For 10 crystals of space group P4/mmm that contain tin, minimum optical phonon frequency, formation energy, lattice parameter a and maximum zone-centre phonon frequency without LO shift were computed with HSE06, using the unnamed code, and are collected below.

```
crystal  min. optical phonon at Γ (cm⁻¹)  formation energy (eV/atom)  a (Å)  max. phonon at Γ, no LO shift (cm⁻¹)
AuPdSn4                               33                     -0.2465   4.69                                159.08
NiAuSn4                               49                     -0.0881   4.54                                163.14
CoAuSn4                               63                      0.0596   4.47                                177.95
InPd2Sn                               20                     -0.4232   4.18                                171.04
CdSnSe2                               24                     -0.4858   4.13                                118.35
AuPd2Sn                               56                     -0.4685   4.03                                185.06
AgPd2Sn                               68                     -0.4558   4.00                                188.21
CdSnS2                               -32                     -0.4653   3.98                                180.72
NiPt2Sn                               86                     -0.4634   3.93                                199.34
NiPd2Sn                              108                     -0.4735   3.91                                217.33
```

- Looking down the lattice parameter a column, the values run from 3.91 Å for NiPd2Sn to 4.69 Å for AuPdSn4.
- Set side by side, maximum zone-centre phonon frequency without LO shift and lattice parameter a mostly run against each other, a higher maximum zone-centre phonon frequency without LO shift going with a smaller lattice parameter a.
- An exception is NiAuSn4 against CdSnSe2. Its maximum zone-centre phonon frequency without LO shift is higher (163.14 cm⁻¹ against 118.35 cm⁻¹), yet its lattice parameter a is larger (4.54 Å against 4.13 Å).
- Those that contain gold, 4 in number, average a lattice parameter a of 4.43 Å. For the other crystals the mean is 4.02 Å.

Where the table lists a negative phonon frequency, read it as imaginary. Such a mode means that this form of the structure is not stable.